For 14 crystals that contain selenium, the table reports density and volume per atom. All entries come from PBE calculations run in VASP 6.6.1.

| crystal | structure | density (g/cm³) | volume per atom (Å³) |
|---|---|---|---|
| TiSe | WC type | 6.1 | 17.3 |
| Ge4SeS3 | Pm-3m | 4.7 | 20.8 |
| Na6SeC | P-6m2 | 2.0 | 23.2 |
| Mg3SnPb2Se3S3 | Cm | 5.5 | 23.7 |
| HfSe2 | P4_2/nmc | 7.8 | 23.9 |
| GeSe2 | rutile | 5.2 | 24.5 |
| ZnAg2SiSe4 | C2 | 5.1 | 25.4 |
| Mg2Cd3SeS4 | R3m | 3.8 | 25.6 |
| TiSnSe4 | Imma | 5.2 | 25.9 |
| Sn6Te3Se2S | C2 | 5.8 | 30.4 |
| MgZn2CdTe3Se | Pm | 4.9 | 30.7 |
| CsBSe3 | P2_1/c | 4.0 | 31.2 |
| Cd3TeSe2 | Cmc2_1 | 5.4 | 31.9 |
| InAuSe | Cmme | 6.2 | 34.7 |

Between volume per atom and density, the table shows no evident link. In g/cm³, density equals 1.6605 times the mean atomic mass in u divided by the volume per atom in Å³. Among all entries, HfSe2 shows the highest density (7.8 g/cm³) and Na6SeC the lowest (2.0 g/cm³).